**Calculated density of states near the Fermi level and net spin moment per atom of crystals of space group Cmmm**

For 11 crystals of space group Cmmm, we report the density of states near the Fermi level and net spin moment per atom as obtained from calculations with PBEsol, run in VASP. No calculation is needed for the mean atomic mass, which is obtained from the composition given by the formula.

| crystal | DOS within 0.2 eV of the Fermi level (states/eV per atom) | net moment per atom (μB) | mean atomic mass (u) |
|---|---|---|---|
| Fe2CoPt | 0.92 | 1.8 | 91.43 |
| Mn3Zn2Au | 0.84 | 1.6 | 82.09 |
| TbCo2Ni3 | 1.77 | 1.6 | 75.48 |
| Fe2Ni2O | 0.71 | 1.5 | 49.02 |
| NaMnCl4 | 0.25 | 0.7 | 36.62 |
| Li2FeCl4 | 0.60 | 0.6 | 30.22 |
| VTeO | 0.69 | 0.4 | 64.85 |
| TiCrO4 | 0.30 | 0.3 | 27.31 |
| VSeO | 0.47 | 0.3 | 48.64 |
| VSO | 0.54 | 0.3 | 33.00 |
| FeCuH4 | 0.44 | 0.3 | 20.57 |

The mean atomic masses and net spin moments per atom in the table broadly rise together, so that a crystal with a higher mean atomic mass usually also has a larger net spin moment per atom. An example that runs the other way is VSeO, whose mean atomic mass of 48.64 u is higher than the 30.22 u of Li2FeCl4, while its net spin moment per atom, 0.3 μB, is smaller than the 0.6 μB found for Li2FeCl4.

Averaged over the 3 crystals that contain vanadium, the net spin moment per atom is 0.3 μB. For the remaining crystals the mean is 1.1 μB. Although the mean atomic mass of Fe2Ni2O is close to that of VSeO, at 49.02 u compared with 48.64 u, the two crystals have clearly different net spin moments per atom, 1.5 μB for Fe2Ni2O and 0.3 μB for VSeO.